Results for crystals that contain nitrogen: minimum optical phonon frequency, maximum zone-centre phonon frequency without LO shift and mean nearest-neighbour distance

Calculations with MACE-MPA-0 in MACE 0.3.16 have given us the minimum optical phonon frequency, maximum zone-centre phonon frequency without LO shift and mean nearest-neighbour distance of 12 crystals that contain nitrogen, which are set out in the table below. No calculation stands behind the mean atomic mass, which we obtained from the formula of each crystal.

| crystal | structure | min. optical phonon at Γ (cm⁻¹) | max. phonon at Γ, no LO shift (cm⁻¹) | mean nearest-neighbour distance (Å) | mean atomic mass (u) |
|---|---|---|---|---|---|
| TiTa2Nb2N5 | C2/m | 74 | 558.9 | 2.148 | 66.6 |
| Sc2RuN2O2 | P-6m2 | -110 | 541.1 | 2.085 | 35.9 |
| YGa5N6 | Cm | 66 | 649.5 | 1.972 | 43.5 |
| CoPb2N2 | I4/mmm | -99 | 565.1 | 2.022 | 100.3 |
| Gd3InN | Pm-3m | 86 | 277.3 | 2.639 | 120.1 |
| ScIn2BN4 | P3m1 | -225 | 1035.2 | 1.939 | 42.7 |
| TaNb2CN2 | C2/m | -101 | 643.1 | 2.205 | 67.8 |
| Y3Sc2AlN6 | C2/m | -311 | 595.7 | 2.249 | 39.0 |
| Al4AsN3 | P-43m | 152 | 548.1 | 2.002 | 28.1 |
| SiGeN2O | Cc | 156 | 927.4 | 1.707 | 28.9 |
| Si4GePbN8 | Pm | 54 | 910.5 | 1.785 | 36.0 |
| HfMoN2 | P-6 | 70 | 451.5 | 2.078 | 75.6 |

There is a general tendency for the maximum zone-centre phonon frequency without LO shift to be lower where the mean nearest-neighbour distance is larger, even if not every crystal follows it. The comparison between TaNb2CN2 and Al4AsN3 runs the other way. Although the mean nearest-neighbour distance of TaNb2CN2 is larger, at 2.205 Å against 2.002 Å, its maximum zone-centre phonon frequency without LO shift is higher, at 643.1 cm⁻¹ against 548.1 cm⁻¹. With a mean nearest-neighbour distance of 2.249 Å against 2.078 Å for HfMoN2, Y3Sc2AlN6 too has the larger mean nearest-neighbour distance of its pair, and yet its maximum zone-centre phonon frequency without LO shift, at 595.7 cm⁻¹, is higher than the 451.5 cm⁻¹ found for HfMoN2. The mean nearest-neighbour distance ranges from 1.707 Å for SiGeN2O up to 2.639 Å for Gd3InN. In the phonon table below, a negative frequency stands for an imaginary one, which means the structure is not stable in this form.